The band gap and effective hole mass of crystals of three elements

Using the unnamed code and r2SCAN, I worked out the band gap and effective hole mass of 9 crystals of three elements. The results are gathered in the table. The atomic positions and cells had been relaxed with rVV10 before I ran these calculations. The mean atomic mass in the table follows from the formula alone, not from any calculation.

| crystal | structure | mean atomic mass (u) | band gap (eV) | hole mass (mₑ) |
|---|---|---|---|---|
| CrMoO6 | P2_1/m | 30 | 1.64 | 2.1 |
| GeSn3O4 | P4mm | 62 | 0.89 | 1.3 |
| W3MoSe8 | Imm2 | 107 | 1.05 | 0.9 |
| Pb2SO | Pmc2_1 | 116 | 1.09 | 0.5 |
| WMoO6 | Pmc2_1 | 47 | 1.71 | 1.7 |
| CdSn3O4 | P4mm | 67 | 0.73 | 0.9 |
| ZnSn3O4 | P4mm | 61 | 1.49 | 0.8 |
| MgSn3O4 | P4mm | 56 | 1.48 | 0.9 |
| GeSnS2 | Pmn2_1 | 64 | 1.15 | 0.4 |

The largest effective hole mass in the table belongs to CrMoO6, at 2.1 mₑ, and the smallest to GeSnS2, at 0.4 mₑ. I see a general tendency for the effective hole mass to be smaller when the mean atomic mass is higher. It is a tendency, not a law. GeSn3O4 and MgSn3O4 break the pattern. With 62 u, GeSn3O4 has the higher mean atomic mass (against 56 u for MgSn3O4), while its effective hole mass of 1.3 mₑ is larger than the 0.9 mₑ of MgSn3O4. If I separate the 3 crystals that contain molybdenum from the others, their mean effective hole mass comes to 1.6 mₑ, compared with 0.8 mₑ.